**Data for point defects in crystals that contain cadmium: maximum shift of a host atom, outward shift of the neighbours and gap between filled and empty levels**

The table lists the maximum shift of a host atom, outward shift of the neighbours and gap between filled and empty levels of 6 point defects in crystals that contain cadmium, calculated with PBEsol in SIESTA.

```
crystal      crystal structure                                                                       defect  max. shift of a host atom (Å)  mean outward shift of neighbours (Å)  gap between filled and empty levels (eV)
ZnCdHgS3                  P3m1  Hg-on-Zn antisite, +2% biaxial strain in the (0001) plane, cell of 24 atoms                            0.2                                  0.13                                      0.48
Cd2HgSeS2                 P3m1                   Hg-on-Cd antisite (next to 3 S and 1 Se), cell of 24 atoms                            0.0                                  0.02                                      0.19
Zn2Cd2SeS3                P3m1                          Zn vacancy (next to 3 S and 1 Se), cell of 31 atoms                            0.4                                 -0.11                                      0.00
Ca2MgCdI2N2               Cmm2                                          Mg-on-Cd antisite, cell of 32 atoms                            0.2                                 -0.17                                      0.53
Cd5HgS6                   P3m1                                   Cd vacancy (site 3 of 5), cell of 35 atoms                            0.3                                 -0.19                                      0.00
GaCd2AgSe4              Pmn2_1                                                 Ag vacancy, cell of 31 atoms                            0.4                                 -0.25                                      0.00
```

Crystals that contain selenium (3 in the table) average 0.06 eV in gap between filled and empty levels, against 0.34 eV for the others. A larger gap between filled and empty levels mostly goes with a smaller maximum shift of a host atom in these crystals. An exception is the Mg-on-Cd antisite in Ca2MgCdI2N2: its gap between filled and empty levels is larger than that of the Hg-on-Cd antisite in Cd2HgSeS2 (0.53 eV against 0.19 eV), yet its maximum shift of a host atom is larger (0.2 Å against 0.0 Å).